Band gaps for a set of crystals that contain magnesium

I ran WC calculations in Elk 10.4.9 for 9 crystals that contain magnesium, and the table below gives the band gaps that came out of them. The crystal structures themselves had been relaxed beforehand with PBEsol. The column with the mean atomic mass needs no calculation, as it is fixed by the formula.

\begin{tabular}{lrr}
\hline
crystal & mean atomic mass (u) & band gap (eV) \\
\hline
MgIn2Pb (P6\_3/mmc) & 115 & 0.000 \\
MgSc2V2Cd (Cmmm) & 55 & 0.000 \\
MgZnTl2H6 (Fm-3m) & 50 & 0.757 \\
MgZn (P4/mmm) & 45 & 0.000 \\
MgMn (CsCl type) & 40 & 0.000 \\
MgZnO2 (P-6m2) & 30 & 1.187 \\
MgS (zinc blende) & 28 & 3.310 \\
Mg3P2 (P-3m1) & 27 & 1.140 \\
MgO (rock salt) & 20 & 4.677 \\
\hline
\end{tabular}

The mean atomic mass and the band gap broadly run against each other here, so that a higher mean atomic mass usually comes with a smaller band gap. Not every pair fits, though. MgZnTl2H6 has a mean atomic mass of 50 u and MgMn one of 40 u, so MgZnTl2H6 is the one with the higher mean atomic mass, and still its band gap of 0.757 eV is larger than the 0.000 eV of MgMn.